Below are the defect formation energy and maximum gap near the Fermi level of 6 point defects in crystals that contain scandium, all calculated in GPAW 26.7.0 at the LDA level.

| crystal | crystal structure | defect | defect formation energy (eV) | max. gap near the Fermi level (eV) |
|---|---|---|---|---|
| ScSnSbTe4 | – | Sn-on-Sb antisite, sheet, cell of 28 atoms | -0.29 | 0.5 |
| ScBiTeSeS | – | Te-on-S antisite (next to 2 Bi and 4 Sc), sheet, cell of 20 atoms | 1.29 | 0.6 |
| ScAlN2 | R3m | N vacancy (next to 1 Al and 3 Sc), cell of 27 atoms | 4.69 | 1.1 |
| ScAlInN3 | P3m1 | In-on-Al antisite, cell of 24 atoms | 3.29 | 1.6 |
| ScAl5N6 | R3 | N vacancy (site 1 of 4), cell of 23 atoms | 6.17 | 2.7 |
| ScZnAlO4 | Imma | Zn-on-Sc antisite, cell of 28 atoms | 6.91 | 3.0 |

The Zn-on-Sc antisite in ScZnAlO4 has the largest maximum gap near the Fermi level in the table, 3.0 eV, and the Sn-on-Sb antisite in ScSnSbTe4 the smallest, 0.5 eV. In most pairs of crystals, the one with the larger maximum gap near the Fermi level also has the higher defect formation energy. The In-on-Al antisite in ScAlInN3 goes against this: its maximum gap near the Fermi level is larger than that of the N vacancy in ScAlN2 (1.6 eV against 1.1 eV), yet its defect formation energy is lower (3.29 eV against 4.69 eV). Defect energies are for neutral defects, with atoms exchanged with the pure elements.